## Lattice parameter a and Fermi velocity for crystals of space group P3m1 that contain rhodium

Using Quantum ESPRESSO with PBE, we calculated the lattice parameter a and Fermi velocity of 7 crystals of space group P3m1 that contain rhodium, and the results are collected in the table.

```
crystal,a (Å),mean Fermi velocity (×10⁵ m/s)
Al2NiRh,2.8131,3.747
AgRhIr2,2.7550,4.314
AgRhRu2,2.7354,3.972
NiPt2Rh,2.7293,2.920
Co2AgRh,2.6841,3.739
FeNi2Rh,2.6084,2.182
Co2NiRh,2.5913,3.000
```

As a rule, though not always, the entries with a larger lattice parameter a also show a higher Fermi velocity. Consider Al2NiRh and AgRhIr2. Although the lattice parameter a of Al2NiRh is larger (2.8131 Å against 2.7550 Å), its Fermi velocity is lower: 3.747 ×10⁵ m/s against 4.314 ×10⁵ m/s.